Calculated volume per atom, minimum optical phonon frequency and maximum zone-centre phonon frequency without LO shift of crystals of space group P-4m2

We calculated the volume per atom, minimum optical phonon frequency and maximum zone-centre phonon frequency without LO shift of 12 crystals of space group P-4m2 using MACE-MPA-0 as implemented in MACE, and the results are collected in the following table.

```
crystal,volume per atom (Å³),min. optical phonon at Γ (cm⁻¹),"max. phonon at Γ, no LO shift (cm⁻¹)"
Nb2Co2SiGe,15.5,140,288.73
Ga2Fe3Mo3C2,12.4,75,645.56
Fe2Ni3Au3,14.0,66,214.35
Fe4Ni7Pt5,12.9,62,242.66
NbAlO4,10.2,32,690.35
Al2CuAg2Ir,18.2,-42,289.97
Al2Ni2CuRu,15.4,-61,367.08
CuAgH2O2,10.5,-70,3483.83
Cs2Sn2Br3Cl3,38.2,-92,210.92
Hf2TiNbO8,10.9,-135,679.29
NbAsO4,11.5,-159,509.69
Zr2TiSiO8,10.9,-169,690.30
```

A smaller volume per atom is mostly found in crystals whose maximum zone-centre phonon frequency without LO shift is higher. Not all pairs follow the trend. For Al2CuAg2Ir, the maximum zone-centre phonon frequency without LO shift is higher than for Fe2Ni3Au3 (289.97 cm⁻¹ against 214.35 cm⁻¹), while the volume per atom of Al2CuAg2Ir (18.2 Å³) is larger than that of Fe2Ni3Au3 (14.0 Å³).

Imaginary phonon frequencies are reported in the table as negative numbers. Where they occur, the structure is not dynamically stable in the form considered.